### Computed electron affinity, band gap and ionisation energy for a set of films with (100) faces

Here we compare 10 films with (100) faces in terms of their electron affinity, band gap and ionisation energy. The values were computed with PBE, using SIESTA. The crystal structures had been relaxed beforehand with r2SCAN.

```
crystal,crystal structure,film,electron affinity (eV),band gap (eV),ionisation energy (eV)
Cs2S3(100),Cmc2_1,15.1 Å,2.33,1.5,3.831
In3AsP2(100),Imm2,6.3 Å,4.34,0.7,4.993
Zn5TeSe2S2(100),Imm2,8.0 Å,3.27,1.9,5.133
ScIn2N3(100),Cmc2_1,16.0 Å,4.03,1.3,5.284
BaTeS2(100),P-42_1m,7.2 Å,3.97,1.5,5.435
BaZrO3(100),I4/mcm,11.9 Å,2.12,3.5,5.621
HfTiO4(100),Pmma,7.8 Å,4.18,2.4,6.554
LaTaSiGeO8(100),I-4m2,6.9 Å,4.06,2.9,6.962
ZrGeO4(100),Cmmm,13.1 Å,6.55,1.0,7.552
KHF2(100),I4/mcm,13.7 Å,0.79,7.2,8.002
```

The electron affinity is largest for ZrGeO4(100) (6.55 eV) and smallest for KHF2(100) (0.79 eV). The band gap and the electron affinity broadly run against each other: where the band gap is larger, the electron affinity is usually smaller. One exception is LaTaSiGeO8(100): its band gap of 2.9 eV is larger than that of Cs2S3(100) (1.5 eV), but its electron affinity, 4.06 eV, is larger than the 2.33 eV of Cs2S3(100).